This table summarises the mean nearest-neighbour distance, band gap and density of 14 crystals of space group P2_1/c that contain oxygen. The values are not measured but were calculated with PBEsol in VASP.

```json
[
  {"crystal": "Sr2TaInO6", "mean nearest-neighbour distance (Å)": 2.11, "band gap (eV)": 4.093, "density (g/cm³)": 7.1},
  {"crystal": "La2ScAlO6", "mean nearest-neighbour distance (Å)": 2.03, "band gap (eV)": 4.304, "density (g/cm³)": 6.2},
  {"crystal": "AuO", "mean nearest-neighbour distance (Å)": 2.01, "band gap (eV)": 0.165, "density (g/cm³)": 12.2},
  {"crystal": "LiBiO3", "mean nearest-neighbour distance (Å)": 2.01, "band gap (eV)": 0.578, "density (g/cm³)": 6.4},
  {"crystal": "La2Se2O", "mean nearest-neighbour distance (Å)": 2.63, "band gap (eV)": 2.022, "density (g/cm³)": 6.3},
  {"crystal": "GeO2", "mean nearest-neighbour distance (Å)": 1.74, "band gap (eV)": 3.102, "density (g/cm³)": 4.1},
  {"crystal": "TiSe2O6", "mean nearest-neighbour distance (Å)": 1.74, "band gap (eV)": 2.514, "density (g/cm³)": 4.0},
  {"crystal": "TcO2", "mean nearest-neighbour distance (Å)": 1.94, "band gap (eV)": 0.000, "density (g/cm³)": 6.9},
  {"crystal": "CO2", "mean nearest-neighbour distance (Å)": 1.37, "band gap (eV)": 6.206, "density (g/cm³)": 3.3},
  {"crystal": "TiIrO4", "mean nearest-neighbour distance (Å)": 1.95, "band gap (eV)": 0.000, "density (g/cm³)": 8.0},
  {"crystal": "WTeO6", "mean nearest-neighbour distance (Å)": 1.90, "band gap (eV)": 1.759, "density (g/cm³)": 6.8},
  {"crystal": "WMoO4", "mean nearest-neighbour distance (Å)": 1.96, "band gap (eV)": 0.000, "density (g/cm³)": 8.7},
  {"crystal": "SiO2", "mean nearest-neighbour distance (Å)": 1.62, "band gap (eV)": 5.620, "density (g/cm³)": 2.5},
  {"crystal": "CaLa2HfO6", "mean nearest-neighbour distance (Å)": 2.15, "band gap (eV)": 4.444, "density (g/cm³)": 6.9}
]
```

The density is highest for AuO, at 12.2 g/cm³, and lowest for SiO2, at 2.5 g/cm³. Crystals with a higher density tend, on the whole, to have a smaller band gap.

Sr2TaInO6 departs from this trend. Its density is higher than that of LiBiO3 (7.1 g/cm³ against 6.4 g/cm³), yet its band gap is larger (4.093 eV against 0.578 eV). Another such case is that of CaLa2HfO6 and TiSe2O6. The density of CaLa2HfO6, 6.9 g/cm³, is higher than that of TiSe2O6, 4.0 g/cm³, whereas the band gap of CaLa2HfO6 (4.444 eV) is larger than that of TiSe2O6 (2.514 eV). Although the density of WTeO6 (6.8 g/cm³) is close to that of CaLa2HfO6 (6.9 g/cm³), their band gap differs markedly: 1.759 eV against 4.444 eV.